Below are 16 lithium interstitials. Their maximum shift of a host atom, maximum gap near the Fermi level and defect formation energy were calculated with PBEsol. The program was GPAW 26.7.0.

| crystal | crystal structure | defect | max. shift of a host atom (Å) | max. gap near the Fermi level (eV) | defect formation energy (eV) |
|---|---|---|---|---|---|
| LiH | R-3m | Li interstitial, −2.4% biaxial strain in the (111) plane, cell of 55 atoms | 0.45 | 2.79 | 3.7 |
| CsBr | CsCl type | Li interstitial, cell of 33 atoms | 0.52 | 4.07 | 2.2 |
| PtP2 | Pa-3 | Li interstitial, cell of 25 atoms | 0.31 | 1.01 | 1.8 |
| Na6ICl5 | Cmmm | Li interstitial, cell of 25 atoms | 0.52 | 4.31 | 1.7 |
| Na3AuS2 | R-3c | Li interstitial, cell of 25 atoms | 0.40 | 2.19 | 0.7 |
| ZrPtSi | half-Heusler | Li interstitial, cell of 25 atoms | 0.07 | 1.34 | 0.6 |
| LiHS | Pmc2_1 | Li interstitial, cell of 25 atoms | 0.77 | 2.18 | 0.6 |
| AgP2 | P2_1/c | Li interstitial, cell of 25 atoms | 0.54 | 0.57 | 0.5 |
| AlGa4As5 | I-4 | Li interstitial, cell of 31 atoms | 0.07 | 0.70 | 0.3 |
| Al2GaAs3 | Imm2 | Li interstitial, cell of 31 atoms | 0.06 | 1.29 | 0.3 |
| SiGe3 | R-3m | Li interstitial, cell of 33 atoms | 0.11 | 0.22 | 0.2 |
| Al3Ga5As8 | Cm | Li interstitial, cell of 33 atoms | 0.11 | 0.78 | 0.1 |
| AlGaInAs3 | Imm2 | Li interstitial, cell of 31 atoms | 0.07 | 0.49 | 0.1 |
| LiAgSe | P2_1 | Li interstitial, cell of 25 atoms | 1.21 | 0.37 | -0.2 |
| Ga2SeS2 | Cc | Li interstitial, cell of 31 atoms | 0.31 | 0.98 | -0.6 |
| ZnCdHg2S4 | Amm2 | Li interstitial, cell of 33 atoms | 0.11 | 0.32 | -0.7 |

The maximum gap near the Fermi level ranges from 0.22 eV for the Li interstitial in SiGe3 to 4.31 eV for the Li interstitial in Na6ICl5. As a rule, a higher defect formation energy goes with a larger maximum gap near the Fermi level in this table. The tendency does not hold for the Li interstitial in SiGe3 and the Li interstitial in Ga2SeS2. The defect formation energy of the Li interstitial in SiGe3 is 0.2 eV, that of the Li interstitial in Ga2SeS2 is -0.6 eV. The maximum gap near the Fermi level of the Li interstitial in SiGe3 is 0.22 eV, that of the Li interstitial in Ga2SeS2 is 0.98 eV, so it is smaller for the Li interstitial in SiGe3. The Li interstitial in PtP2 and the Li interstitial in LiHS also depart from the tendency: the Li interstitial in PtP2 has the higher defect formation energy (1.8 eV against 0.6 eV), yet its maximum gap near the Fermi level is smaller (1.01 eV against 2.18 eV).

We consider neutral defects only. The defect energies refer to exchange of atoms with the pure elements.